Calculated volume per atom, bulk modulus and shear modulus of crystals of space group P3m1 that contain copper

The following table covers 13 crystals of space group P3m1 that contain copper. The volume per atom, bulk modulus and shear modulus given there were calculated in LAMMPS with EAM.

| crystal | volume per atom (Å³) | bulk modulus (GPa) | shear modulus (GPa) |
|---|---|---|---|
| CoNiCu2 | 11.52 | 142.11 | 60.4 |
| Al3Cu4Ag3 | 15.08 | 111.04 | 31.2 |
| Ni2CuPt | 11.89 | 156.28 | 53.4 |
| CoNi2Cu | 11.25 | 149.49 | 68.1 |
| TiCu | 15.27 | 101.08 | 32.5 |
| Co5CuPt2 | 12.03 | 187.41 | 51.6 |
| Co5CuAg6 | 14.37 | 138.21 | 45.5 |
| Co3CuAg2 | 13.48 | 140.04 | 41.9 |
| Ti2AlCu | 16.33 | 88.10 | 29.8 |
| CoCu2Ag | 13.28 | 129.57 | 33.5 |
| AlCo3Cu4 | 11.96 | 101.73 | 39.9 |
| CoNi4Cu2Pt | 11.60 | 151.82 | 59.1 |
| Ni3CuAg2 | 13.61 | 117.14 | 32.6 |

In the table, Co5CuPt2 has the highest bulk modulus and Ti2AlCu the lowest bulk modulus, with values of 187.41 GPa and 88.10 GPa respectively. Crystals with a higher shear modulus tend, on the whole, to have a higher bulk modulus as well. This does not hold for CoNiCu2 and Co5CuPt2. The shear modulus of CoNiCu2 is higher, at 60.4 GPa against 51.6 GPa, but its bulk modulus is lower, at 142.11 GPa against 187.41 GPa. Comparing CoNi2Cu with Ni2CuPt gives a further counterexample: the shear modulus is 68.1 GPa for CoNi2Cu and 53.4 GPa for Ni2CuPt, whereas the bulk modulus is 149.49 GPa for CoNi2Cu and 156.28 GPa for Ni2CuPt, so the bulk modulus of CoNi2Cu is lower despite its higher shear modulus. The 3 crystals that contain platinum have a mean bulk modulus of 165.17 GPa, the others one of 121.85 GPa.